## Densities of states near the Fermi level for a set of crystals of two elements

In the table below are the densities of states near the Fermi level of 10 crystals of two elements. These values were not taken from elsewhere but calculated by us with PBEsol in FLEUR. We took the crystal structures as relaxed earlier with PBE+D3(BJ). The column for mean atomic mass is derived from the formulas alone and required no calculation.

| crystal | structure | DOS within 0.2 eV of the Fermi level (states/eV per atom) | mean atomic mass (u) |
|---|---|---|---|
| AgF2 | fluorite | 2.0 | 48.6 |
| CuCl2 | fluorite | 1.5 | 44.8 |
| NbSe2 | P6_3/mmc | 0.9 | 83.6 |
| AgF2 | rutile | 0.6 | 48.6 |
| MoN | WC type | 0.5 | 55.0 |
| SnSe2 | P6_3/mmc | 0.4 | 92.2 |
| BiSe | P2_1/c | 0.3 | 144.0 |
| ZrTe2 | CdI2 type | 0.3 | 115.5 |
| In2Te3 | R-3m | 0.3 | 122.5 |
| GaTe | P6_3/mmc | 0.0 | 98.7 |

The table suggests that a higher density of states near the Fermi level goes, more often than not, with a lower mean atomic mass. Against this trend, BiSe combines a higher density of states near the Fermi level than GaTe (0.3 states/eV per atom versus 0.0 states/eV per atom) with a mean atomic mass that is higher (144.0 u versus 98.7 u). The density of states near the Fermi level ranges from 0.0 states/eV per atom for GaTe up to 2.0 states/eV per atom for AgF2 (fluorite).